### Volume per atom and density of crystals of space group P3m1

Below you'll find the volume per atom and density of 16 crystals of space group P3m1. Everything was calculated in VASP at the rSCAN level. The mean atomic mass follows directly from the chemical formula, so no calculation was needed for it.

```
crystal     volume per atom (Å³)  mean atomic mass (u)  density (g/cm³)
Si7Ge3Sn2                  23.01                 54.33            3.921
Al2GaN3                    10.71                 27.62            4.281
Si5Ge3SnC3                 15.66                 42.75            4.534
AlGaSbAs                   26.14                 73.35            4.659
AlGaInAs3                  24.64                 72.72            4.900
SiGe5Sn2                   25.58                 78.58            5.101
Ga3SbAs2                   24.83                 80.13            5.359
Si4Sn5C7                   15.26                 49.37            5.371
GaIn2As3                   26.60                 87.35            5.453
In3SbAs2                   30.73                102.68            5.548
WSi3C4                     10.93                 39.52            6.006
ZnSnN2                     13.59                 53.03            6.480
AlInBi2                    35.62                139.94            6.523
TaSi2B                     13.70                 61.98            7.511
La2Au2GeSn                 25.21                143.85            9.475
Ta2Nb3VN6                  10.46                 64.63           10.261
```

In most cases, a crystal with a higher mean atomic mass also has a larger volume per atom. Ta2Nb3VN6 and Si5Ge3SnC3 don't follow the trend. The mean atomic mass of Ta2Nb3VN6 is 64.63 u, that of Si5Ge3SnC3 42.75 u, yet Ta2Nb3VN6 has the smaller volume per atom: 10.46 Å³ against 15.66 Å³. Of all the crystals listed, AlInBi2 comes out with the largest volume per atom, 35.62 Å³, while Ta2Nb3VN6 has the smallest, 10.46 Å³. Averaged over the 4 crystals that contain indium, volume per atom comes to 29.40 Å³. For all the others it's 17.92 Å³.

Not all of these crystals are known to be makeable. Some exist only on paper, and calculations like these don't settle the question.